This table covers 6 point defects in crystals that contain arsenic. The maximum atomic spin moment and defect formation energy shown for each were computed with PBEsol, and the runs were done in VASP 6.6.1.

```json
[
  {"crystal": "CdAs2O6", "crystal structure": "P-31m", "defect": "As vacancy, cell of 26 atoms", "max. spin moment of an atom (μB)": 0.559, "defect formation energy (eV)": 12.013},
  {"crystal": "Rb2Ca2SbAs", "crystal structure": "P4mm", "defect": "Ca vacancy, +1.5% biaxial strain in the (001) plane, cell of 23 atoms", "max. spin moment of an atom (μB)": 0.165, "defect formation energy (eV)": 3.891},
  {"crystal": "FeAsCl", "crystal structure": "Pmn2_1", "defect": "As vacancy, cell of 23 atoms", "max. spin moment of an atom (μB)": 1.927, "defect formation energy (eV)": 2.643},
  {"crystal": "AlGa3SbAs2P", "crystal structure": "Cm", "defect": "P interstitial, cell of 33 atoms", "max. spin moment of an atom (μB)": 0.202, "defect formation energy (eV)": 2.353},
  {"crystal": "Eu2Ag2AsP", "crystal structure": "P-6m2", "defect": "Ag vacancy (next to 3 P), cell of 23 atoms", "max. spin moment of an atom (μB)": 6.550, "defect formation energy (eV)": 0.058},
  {"crystal": "Fe4SbAs", "crystal structure": "P4mm", "defect": "Fe vacancy (next to 4 As, 4 Fe and 1 Sb), cell of 23 atoms", "max. spin moment of an atom (μB)": 2.432, "defect formation energy (eV)": -0.078}
]
```

Crystals with a larger maximum atomic spin moment mostly have a lower defect formation energy, though the trend is not strict. Compare the As vacancy in CdAs2O6 and the Ca vacancy in Rb2Ca2SbAs. The maximum atomic spin moment is larger for the As vacancy in CdAs2O6 (0.559 μB against 0.165 μB), but the defect formation energy of the As vacancy in CdAs2O6 is higher (12.013 eV against 3.891 eV), contrary to the trend. Of all the crystals listed, the As vacancy in CdAs2O6 has the highest defect formation energy (12.013 eV) and the Fe vacancy in Fe4SbAs the lowest (−0.078 eV). Defects are taken as neutral, and atoms removed or added are exchanged with the pure elements.